### Minimum direct gap and effective hole mass of crystals that contain arsenic

Calculated minimum direct gap and effective hole mass of 9 crystals that contain arsenic (TPSS, VASP 6.6.1). Before these calculations, each structure was relaxed with PBEsol. The mean atomic mass is not calculated but follows from the formula.

| crystal | structure | mean atomic mass (u) | minimum direct gap (eV) | hole mass (mₑ) |
|---|---|---|---|---|
| K4Ag2BiAs | Amm2 | 82.00 | 1.33 | 1.6 |
| Al4Sb3As | Cm | 68.52 | 1.01 | 0.2 |
| Ga4As3P | Pmm2 | 66.83 | 0.95 | 0.1 |
| Al2SbAs | R3m | 62.66 | 0.85 | 0.2 |
| GaAlAs2 | Cm | 61.64 | 1.34 | 0.2 |
| Al3SbAsP | Imm2 | 51.43 | 1.31 | 0.3 |
| Ca4As2O | I4/mmm | 46.59 | 1.48 | 0.4 |
| Al3As2P | P3m1 | 43.63 | 2.45 | 0.3 |
| BaNi2As2O8 | R-3 | 40.97 | 2.24 | 6.1 |

At 2.45 eV, the minimum direct gap of Al3As2P is the largest minimum direct gap in the table. At 0.85 eV, that of Al2SbAs is the smallest minimum direct gap. On the whole, the mean atomic mass is lower where the minimum direct gap is larger.

The trend does not hold for K4Ag2BiAs and Al2SbAs. K4Ag2BiAs has the larger minimum direct gap, 1.33 eV against 0.85 eV, but its mean atomic mass is higher, 82.00 u against 62.66 u. Mean minimum direct gap: 1.06 eV for the 3 crystals that contain antimony, 1.63 eV for the rest. K4Ag2BiAs and GaAlAs2 have nearly the same minimum direct gap (1.33 eV and 1.34 eV) but a clearly different mean atomic mass (82.00 u and 61.64 u).